Using MACE and MACE-MPA-0, we obtained the surface energy and mean nearest-neighbour distance of 16 films with (110) faces, listed in the table that follows.

```
crystal,crystal structure,film,surface energy (J/m²),mean nearest-neighbour distance (Å)
CdS(110),zinc blende,6.3 Å,0.381,2.5238
Li3In(110),Fm-3m,7.0 Å,0.550,2.7538
AlAs(110),zinc blende,18.1 Å,0.654,2.4573
MgAu(110),CsCl type,6.9 Å,0.713,2.8340
MnAlAu2(110),Heusler,9.0 Å,0.842,2.7545
YAuPb(110),half-Heusler,11.9 Å,0.851,2.9247
NbCoPb(110),half-Heusler,4.2 Å,1.241,2.4844
HfTiNbN3(110),I4mm,4.4 Å,1.323,2.1454
BeCoNiGe(110),F-43m,5.8 Å,1.353,2.3125
AlNiCu(110),I4mm,4.1 Å,1.379,2.4558
Ti2AlGa(110),Pmmm,4.6 Å,1.521,2.7162
CoNiPt2(110),Pmmm,8.6 Å,1.769,2.5874
AlRu(110),CsCl type,12.5 Å,2.288,2.5909
FeCo(110),CsCl type,15.8 Å,2.431,2.4482
V(110),bcc,16.7 Å,2.499,2.5459
TaMo2(110),Fmmm,6.6 Å,3.186,2.6403
```

At the top end of the mean nearest-neighbour distance values sits YAuPb(110) with 2.9247 Å. At the bottom end is HfTiNbN3(110) with 2.1454 Å. In this table, the mean nearest-neighbour distance shows no clear dependence on the surface energy.